**Density, maximum zone-centre phonon frequency without LO shift, lattice parameter a and minimum optical phonon frequency for crystals with the hcp structure**

Listed: 12 crystals with the hcp structure, with their density, maximum zone-centre phonon frequency without LO shift, lattice parameter a and minimum optical phonon frequency from CHGNet 0.3.0 calculations in the chgnet package.

```
crystal  density (g/cm³)  max. phonon at Γ, no LO shift (cm⁻¹)  a (Å)  min. optical phonon at Γ (cm⁻¹)
Be                  1.85                                   527  2.255                           225.04
Ni                  9.08                                   290  2.475                           157.02
Co                  8.98                                   168  2.496                           100.95
Cu                  8.94                                   180  2.566                           100.81
Ru                 12.02                                    99  2.737                            82.42
Tc                 11.17                                    59  2.764                           −33.98
Pd                 11.47                                   173  2.800                            69.30
Hf                 13.25                                    93  3.164                            35.05
Mg                  1.77                                   166  3.206                            85.71
Zr                  6.46                                   117  3.212                            41.40
Lu                  9.73                                    86  3.493                            42.10
Sr                  2.65                                    87  4.265                            43.64
```

Sr has the largest lattice parameter a in the table, 4.265 Å, and Be the smallest, 2.255 Å. The maximum zone-centre phonon frequency without LO shift tends to be lower where the lattice parameter a is larger. An exception: the lattice parameter a of Zr is larger than that of Tc (3.212 Å against 2.764 Å), but its maximum zone-centre phonon frequency without LO shift is higher (117 cm⁻¹ against 59 cm⁻¹). A further counterexample is Pd compared with Ru. Its lattice parameter a is larger (2.800 Å against 2.737 Å), and its maximum zone-centre phonon frequency without LO shift is nevertheless higher (173 cm⁻¹ against 99 cm⁻¹). In the table of phonon frequencies, a negative value stands for an imaginary frequency. Such a mode indicates that the structure, as given, is not stable.